Crystals of space group R3m: minimum direct gaps

The table lists the minimum direct gaps of 10 crystals of space group R3m, calculated with GLLB-SC in GPAW. Before these calculations, each structure was relaxed with rev-vdW-DF2. Mean atomic masses are taken from the formula and were not calculated.

```
crystal,minimum direct gap (eV),mean atomic mass (u)
MgPbS2,3.1,73.9
GaTe,0.8,98.7
SrPbPI,2.7,113.2
PbIBr,4.1,138.0
Ga2PBr,2.4,62.6
BP,1.4,20.9
SrPbSbI,2.2,135.9
SrSnS3,1.0,60.5
ZnSnSe2,1.3,85.5
HgPbSe2,1.3,141.4
```

There is no evident relation between mean atomic mass and minimum direct gap in these data. PbIBr and SrPbSbI have nearly the same mean atomic mass (138.0 u and 135.9 u) but clearly different minimum direct gap: 4.1 eV against 2.2 eV.

The largest minimum direct gap belongs to PbIBr, the smallest to GaTe. The 3 crystals that contain iodine have a mean minimum direct gap of 3.0 eV, the others one of 1.6 eV.